Here you will find calculated values of the elastic constant C11 and shear modulus for 11 crystals that contain vanadium. The calculations were done with MACE-MPA-0 in MACE 0.3.16.

```json
[
  {"crystal": "VWN2 (P-3m1)", "C11 (GPa)": 577.27, "shear modulus (GPa)": 162},
  {"crystal": "VCo3 (I4/mmm)", "C11 (GPa)": 319.17, "shear modulus (GPa)": 106},
  {"crystal": "V6RuGe (Pm-3)", "C11 (GPa)": 317.13, "shear modulus (GPa)": 85},
  {"crystal": "V5Mn5Si6 (P31m)", "C11 (GPa)": 298.66, "shear modulus (GPa)": 95},
  {"crystal": "V2MnCo (P4/mmm)", "C11 (GPa)": 285.52, "shear modulus (GPa)": 64},
  {"crystal": "VWAs2 (P-3m1)", "C11 (GPa)": 285.18, "shear modulus (GPa)": 120},
  {"crystal": "V7Co (I4/mmm)", "C11 (GPa)": 273.15, "shear modulus (GPa)": 54},
  {"crystal": "V6NiCu (Pm-3)", "C11 (GPa)": 225.57, "shear modulus (GPa)": 56},
  {"crystal": "Zr2V3Ni (R-3m)", "C11 (GPa)": 171.02, "shear modulus (GPa)": 35},
  {"crystal": "TiV (I4_1/amd)", "C11 (GPa)": 135.17, "shear modulus (GPa)": 16},
  {"crystal": "VCrAs2 (P-3m1)", "C11 (GPa)": 103.94, "shear modulus (GPa)": 58}
]
```

In most cases, a crystal whose elastic constant C11 is higher also has a shear modulus that is higher, although there are exceptions. Not every pair follows the trend. V6RuGe, whose elastic constant C11 is higher than that of VWAs2 (317.13 GPa versus 285.18 GPa), has a shear modulus of 85 GPa, which is lower than the 120 GPa found for VWAs2. VWN2 has the highest shear modulus in this set, 162 GPa, while TiV has the lowest, 16 GPa.